The following table holds the surface energy, mean nearest-neighbour distance and density of states near the Fermi level of 15 films that contain germanium. All values come from calculations with PBEsol in the unnamed plane-wave code.

```
crystal,crystal structure,film,surface energy (J/m²),mean nearest-neighbour distance (Å),DOS within 0.2 eV of the Fermi level (states/eV per atom)
Ni6Ge2P(10-10),P-62m,15.9 Å,1.861,2.2685,0.362
Co5Si3Ge2(100),C2/m,12.0 Å,0.593,2.2876,0.610
CoCuGe2(100),Pmn2_1,3.5 Å,1.424,2.3450,1.007
Pt2SiGe(010),Pmc2_1,12.0 Å,1.935,2.4053,0.429
NiPdGe(100),Pmn2_1,3.9 Å,1.650,2.4190,0.943
PdPtSiGe(110),Pmc2_1,9.3 Å,1.181,2.4405,0.353
YRh2Ge2(100),I4/mmm,4.1 Å,1.738,2.4713,0.783
Ti2SiGe(010),P2_1/m,5.4 Å,1.901,2.4775,0.536
HfFeGe(10-10),P-62m,11.2 Å,2.520,2.5106,0.778
Cu2GeTe3(010),Imm2,18.8 Å,0.374,2.5208,0.183
MgMnGe(100),P4/nmm,7.7 Å,1.522,2.5228,0.649
TiVGe2(100),Imm2,9.5 Å,1.818,2.5306,0.776
TiPdGe(10-10),P-62m,18.9 Å,1.831,2.5364,0.513
W2MoSi5Ge(010),Cm,6.8 Å,2.400,2.5417,0.700
YGe3(001),Cmcm,5.8 Å,1.174,2.6095,0.563
```

The largest value of the surface energy belongs to HfFeGe(10-10) (2.520 J/m²) and the smallest to Cu2GeTe3(010) (0.374 J/m²). We find no clear connection between the surface energy and the density of states near the Fermi level here.